**Table of calculated surface energy and mean nearest-neighbour distance: films that contain hafnium**

Listed below are 15 films that contain hafnium together with their surface energy and mean nearest-neighbour distance. Each value comes from a calculation with SevenNet-l3i5 in SevenNet 0.13.0.

\begin{tabular}{lrrrr}
\hline
crystal & crystal structure & film & surface energy (J/m²) & mean nearest-neighbour distance (Å) \\
\hline
HfTiO4(001) & P2/c & 10.2 Å & 1.03 & 1.955 \\
Hf3Co2Ge3(001) & Cmcm & 6.6 Å & 1.39 & 2.488 \\
Hf2Ti2CN(010) & Cmmm & 7.6 Å & 1.62 & 2.145 \\
Zr3HfNbN5(010) & Imm2 & 9.0 Å & 1.18 & 2.182 \\
Hf4CN(010) & Cmmm & 7.6 Å & 1.16 & 2.218 \\
Zr2Hf3C5(010) & Immm & 6.9 Å & 1.93 & 2.284 \\
HfNbCN(11-20) & P3m1 & 9.3 Å & 2.42 & 2.162 \\
Hf2CN(110) & P4/mmm & 4.5 Å & 1.51 & 2.193 \\
ZrHfCN(11-20) & R3m & 8.2 Å & 2.71 & 2.197 \\
HfSiO4(100) & P4/nbm & 10.1 Å & 0.76 & 1.758 \\
HfTaC2(10-10) & R-3m & 4.6 Å & 3.57 & 2.102 \\
HfO2(100) & P4\_2/nmc & 7.1 Å & 0.94 & 2.023 \\
HfTiCuRu(110) & P4mm & 4.4 Å & 1.44 & 2.527 \\
HfWC(11-20) & P3m1 & 7.7 Å & 2.92 & 2.114 \\
HfN(001) & rock salt & 11.3 Å & 1.46 & 2.207 \\
\hline
\end{tabular}

- No consistent pattern links the mean nearest-neighbour distance to the surface energy here.
- Of the crystals in the table, HfTiCuRu(110) has the largest mean nearest-neighbour distance, at 2.527 Å, and HfSiO4(100) has the smallest, at 1.758 Å.
- Zr3HfNbN5(010) and HfNbCN(11-20) have nearly the same mean nearest-neighbour distance (2.182 Å and 2.162 Å), yet their values of surface energy differ clearly: 1.18 J/m² and 2.42 J/m².